Computed density and maximum atomic spin moment for a set of crystals of four elements

The following table gives 9 crystals of four elements together with their density and maximum atomic spin moment, as obtained from PBE calculations run in the unnamed code. Unlike the other columns, the mean atomic mass needs no calculation of this kind, since it is fixed by the formula.

| crystal | mean atomic mass (u) | density (g/cm³) | max. spin moment of an atom (μB) |
|---|---|---|---|
| V2MnNiO7 (C2) | 30 | 4.0 | 3.8 |
| FeCo3Ni3Pt (P-4m2) | 75 | 10.7 | 2.8 |
| Mn2In3Rh2Sb (Pm) | 98 | 8.9 | 3.3 |
| La2ScFeO6 (R-3) | 47 | 6.1 | 3.8 |
| TiNb2VO8 (Immm) | 34 | 5.1 | 1.4 |
| Ba2CoH6O6 (P2_1/c) | 29 | 4.4 | 2.4 |
| ZrHfCrN3 (P3m1) | 61 | 9.3 | 1.9 |
| Sr2NiMoO6 (I4/m) | 43 | 5.7 | 1.6 |
| ZrFe3Mo3Ge6 (Cmm2) | 76 | 8.1 | 2.2 |

If you sort the table by mean atomic mass, you will find that a higher mean atomic mass generally means a higher density. Not every pair follows this pattern. Compare Mn2In3Rh2Sb and FeCo3Ni3Pt: Mn2In3Rh2Sb has the higher mean atomic mass, 98 u to 75 u, and still its density, 8.9 g/cm³, is lower than the 10.7 g/cm³ of FeCo3Ni3Pt. The lower density of Mn2In3Rh2Sb compared with FeCo3Ni3Pt comes from the larger space its atoms occupy, 18.337 Å³ per atom against 11.685 Å³. This is enough to overcome the heavier atoms of Mn2In3Rh2Sb, because density is simply mass per atom divided by volume per atom. We see a further exception when ZrFe3Mo3Ge6 is compared with ZrHfCrN3. Here ZrFe3Mo3Ge6 has the higher mean atomic mass, 76 u against 61 u for ZrHfCrN3. Its density, however, is lower: 8.1 g/cm³ for ZrFe3Mo3Ge6 and 9.3 g/cm³ for ZrHfCrN3. ZrFe3Mo3Ge6 has the heavier atoms, yet it is less dense than ZrHfCrN3. The reason lies in the volume: an atom in ZrFe3Mo3Ge6 takes up 15.509 Å³, one in ZrHfCrN3 only 10.856 Å³. Since density is mean atomic mass over volume per atom, this difference in volume decides the comparison. The 5 crystals that contain oxygen have a mean density of 5.1 g/cm³, while the rest average 9.2 g/cm³. FeCo3Ni3Pt stands out with the highest density in the table (10.7 g/cm³), while the lowest density belongs to V2MnNiO7 (4.0 g/cm³). The densities here are likely slightly too low, because PBE usually gives volumes slightly larger than measured.